The table below lists the band gap and effective hole mass of 8 crystals of four elements, as calculated with PW91 in GPAW. Prior to these calculations, the crystal structures had been relaxed with PBEsol. The mean atomic mass listed in the table is not a result of the calculations but follows directly from the chemical formula.

```
crystal,band gap (eV),mean atomic mass (u),hole mass (mₑ)
Al2CdTe2Se2 (Ama2),0.628,82.79,0.3
Al2CdTe2Se2 (P1),0.490,82.79,0.3
Al2In4As5P (Cm),0.425,76.57,0.1
BaTi2SnO6 (P4/mmm),0.992,44.78,0.5
ScInCu2O4 (P312),1.306,43.86,3.2
Al3InSn2O8 (Cm),1.280,40.08,1.0
Sc2AsPO8 (I-4m2),4.010,26.98,2.8
SiSnC2O8 (Imm2),2.045,24.90,2.4
```

Of the crystals in the table, ScInCu2O4 has the largest effective hole mass, at 3.2 mₑ, and Al2In4As5P the smallest, at 0.1 mₑ. On the whole, band gap and effective hole mass move in the same direction across the table, although individual crystals depart from this. This does not hold for Sc2AsPO8 and ScInCu2O4. The band gap is 4.010 eV for Sc2AsPO8 and 1.306 eV for ScInCu2O4, while the effective hole mass is 2.8 mₑ and 3.2 mₑ, so the effective hole mass of Sc2AsPO8 is smaller. The 4 crystals that contain aluminium have a mean effective hole mass of 0.4 mₑ, compared with 2.2 mₑ for the others.